**Table of band gaps, crystals that contain sodium**

Calculations with PBE+D3 in VASP 6.6.1 gave the band gaps shown here. The set covers 11 crystals that contain sodium. The crystal structures were relaxed beforehand with PBE. Mean atomic mass comes from the formula, not from the calculations.

```
crystal                mean atomic mass (u)  band gap (eV)
NaTl (Cmmm)                          113.69           0.00
NaTl (I4_1/amd)                      113.69           0.00
KNa2AuO2 (Pnnm)                       52.34           1.99
Na3Ag2Cl5 (C2/m)                      46.20           2.49
Na2Se (antifluorite)                  41.65           2.01
Na7LiSe4 (P-43m)                      40.31           2.10
Na4AgCl5 (Immm)                       37.71           2.68
NaLiSe (half-Heusler)                 36.30           2.51
Na3Li5Se4 (P-43m)                     34.96           2.66
NaS2 (I-42d)                          29.04           1.98
Na4SiO4 (P-1)                         20.45           3.19
```

In most cases, where the band gap is larger, the mean atomic mass is lower. Compare Na3Ag2Cl5 and NaS2. Na3Ag2Cl5 has the larger band gap, 2.49 eV against 1.98 eV. Its mean atomic mass, 46.20 u, is still higher than the 29.04 u of NaS2.